## Minimum direct gaps for a set of crystals that contain oxygen

GPAW 26.7.0 calculations at the LDA level gave the minimum direct gaps of 16 crystals that contain oxygen shown in the table. The crystal structures had been relaxed with rVV10 before these calculations. The mean atomic mass given in the table is obtained from the formula, not from the calculations.

| crystal | structure | minimum direct gap (eV) | mean atomic mass (u) |
|---|---|---|---|
| H4CN2O | P2_12_12 | 5.12 | 7.5 |
| WMoO6 | Pm | 2.30 | 47.0 |
| TiSnPb2O6 | P4mm | 2.23 | 67.7 |
| PbO | P4/nmm | 2.04 | 111.6 |
| SnO | Pmn2_1 | 2.03 | 67.4 |
| SnPb3O4 | I4mm | 1.72 | 100.5 |
| GeSn3O4 | Cm | 1.62 | 61.6 |
| Ge7SnO8 | Cm | 1.41 | 47.2 |
| WO2 | R3m | 1.39 | 71.9 |
| AuHO2 | Pmn2_1 | 1.39 | 57.5 |
| Sc2Ge2O5 | P-3m1 | 1.09 | 35.0 |
| Y2Ge2O5 | P-3m1 | 0.92 | 44.8 |
| Ga2Ge2O5 | P-3m1 | 0.75 | 40.5 |
| PdPtSe4O10 | P-1 | 0.43 | 48.6 |
| In2Ge2O5 | P-3m1 | 0.35 | 50.5 |
| PdPtTe4O10 | P-1 | 0.30 | 60.7 |

The values show no clear connection between mean atomic mass and minimum direct gap.